Crystals of space group Pm that contain tin, calculated volume per atom, density and formation energy

The table lists volume per atom, density and formation energy for 7 crystals of space group Pm that contain tin, calculated with LDA in CP2K.

| crystal | volume per atom (Å³) | density (g/cm³) | formation energy (eV/atom) |
|---|---|---|---|
| Si7SnC8 | 10.67 | 4.0 | -0.059 |
| Si3Ge2SnN8 | 11.64 | 4.7 | -0.829 |
| Si3Ge3Sn2 | 23.47 | 4.8 | 0.111 |
| Si3GeSnC3 | 13.50 | 4.8 | 0.334 |
| SiGe4SnN8 | 12.19 | 5.3 | -0.501 |
| GeSnSe2 | 24.15 | 6.0 | -0.283 |
| HgSnTeSe | 26.57 | 8.2 | -0.211 |

The largest volume per atom belongs to HgSnTeSe (26.57 Å³), the smallest to Si7SnC8 (10.67 Å³). The density is mostly higher where the volume per atom is larger. Si3Ge3Sn2 and SiGe4SnN8 break the pattern. The volume per atom of Si3Ge3Sn2 is larger (23.47 Å³ against 12.19 Å³), but its density is lower (4.8 g/cm³ against 5.3 g/cm³). Mean atomic mass in u, divided by volume per atom in Å³ and multiplied by 1.6605, gives the density in g/cm³.